**Calculated substitution energy and change in volume per atom of point defects in crystals that contain oxygen**

Listed here are 8 point defects in crystals that contain oxygen with their substitution energy and change in volume per atom. The values were calculated with optPBE-vdW, using VASP 6.6.1.

| crystal | crystal structure | defect | substitution energy (eV) | change in volume (%) |
|---|---|---|---|---|
| BaFeO3 | P6_3/mmc | Mn-doped, cell of 30 atoms | -1.300 | 0.6 |
| ScVO4 | I4_1/a | Ag-doped, cell of 24 atoms | 11.302 | 0.7 |
| CaWO4 | I4_1/a | Nb-doped, cell of 24 atoms | 0.731 | -0.4 |
| AlAgO2 | Pna2_1 | S-doped, cell of 32 atoms | 2.736 | 3.5 |
| ZnO | wurtzite | Be-doped, cell of 36 atoms | -2.198 | -3.0 |
| La2BiO2 | I4/mmm | F-doped, cell of 25 atoms | -0.285 | -1.0 |
| Li3PO4 | Pmn2_1 | Br-doped, cell of 32 atoms | 6.269 | 8.2 |
| MgO | rock salt | Ni-doped, cell of 54 atoms | 4.325 | -0.1 |

- The change in volume per atom is largest for Br-doped Li3PO4 and smallest for Be-doped ZnO, the two values being 8.2 % and -3.0 %.
- As a rule, though not without exceptions, the crystals whose substitution energy is higher also have the larger change in volume per atom.
- Compared with Mn-doped BaFeO3, Nb-doped CaWO4 has the higher substitution energy (0.731 eV against -1.300 eV) and yet the smaller change in volume per atom (-0.4 % against 0.6 %).

Defect energies are given for neutral defects, with atoms exchanged with the pure elements.